Calculations with SevenNet-l3i5 in SevenNet have now been completed for 10 crystals of three elements, and the table presents the resulting volume per atom and elastic constant C44.

```
crystal                    volume per atom (Å³)  C44 (GPa)
Cs2TaCl6 (Fm-3m)                           33.7       3.62
Pd4Si3Ge (R3)                              14.8       8.09
Hg2SeS (P3m1)                              29.0      10.98
Cu9AuSn2 (P3m1)                            14.9      19.19
CaMgGe (half-Heusler)                      26.2      24.90
ZrSiO4 (F-43m)                             24.1      25.21
AlGaCu (half-Heusler)                      16.3      27.11
VCoSi (half-Heusler)                       13.5      44.42
Ca4ZnO5 (R-3m)                             13.3      49.65
ScAlO3 (cubic perovskite)                   9.7     119.36
```

The elastic constant C44 ranges from 3.62 GPa for Cs2TaCl6 to 119.36 GPa for ScAlO3. In general, the larger the volume per atom, the lower the elastic constant C44, with some exceptions. CaMgGe and Pd4Si3Ge form an exception: the larger volume per atom belongs to CaMgGe (26.2 Å³, compared with 14.8 Å³), whereas its elastic constant C44 (24.90 GPa) is higher than that of Pd4Si3Ge (8.09 GPa). The 3 crystals that contain oxygen have a mean elastic constant C44 of 64.74 GPa, compared with 19.76 GPa for the others.